## Computed maximum shift of a host atom and density of states near the Fermi level for a set of point defects in crystals that contain titanium

The table below lists the maximum shift of a host atom and density of states near the Fermi level of 11 point defects in crystals that contain titanium, all calculated with PBEsol in VASP.

| crystal | crystal structure | defect | max. shift of a host atom (Å) | DOS within 0.4 eV of the Fermi level (states/eV per atom) |
|---|---|---|---|---|
| TiWCS | P-6m2 | S vacancy (next to 6 W), cell of 31 atoms | 0.08 | 0.39 |
| TiN | NiAs type | N vacancy, cell of 47 atoms | 0.11 | 0.38 |
| TiNb4CN4 | C2/m | C interstitial, cell of 31 atoms | 1.31 | 0.38 |
| Zr2HfTiN4 | Pmm2 | N vacancy (site 2 of 4), cell of 31 atoms | 0.12 | 0.37 |
| TiNbH4 | R-3m | Nb-on-Ti antisite, cell of 24 atoms | 0.04 | 0.36 |
| HfTi2N3 | P-3m1 | Hf-on-Ti antisite, cell of 24 atoms | 0.05 | 0.35 |
| Ti2NbAl12Mo | Pmmm | Al-on-Ti antisite, cell of 32 atoms | 0.05 | 0.33 |
| Hf2Ti2CN3 | R3m | N interstitial, cell of 33 atoms | 0.23 | 0.31 |
| HfTiCN | I-4m2 | C vacancy (next to 2 Hf and 4 Ti), cell of 31 atoms | 0.13 | 0.30 |
| Ti2CN | P-3m1 | N vacancy (site 2 of 2), cell of 47 atoms | 0.07 | 0.30 |
| TiTaC2 | R-3m | N interstitial, cell of 29 atoms | 0.19 | 0.27 |

Knowing the density of states near the Fermi level of a crystal here says little about its maximum shift of a host atom. At the top stands the S vacancy in TiWCS, whose density of states near the Fermi level of 0.39 states/eV per atom is the highest in the table. At the other end lies the N interstitial in TiTaC2, at 0.27 states/eV per atom.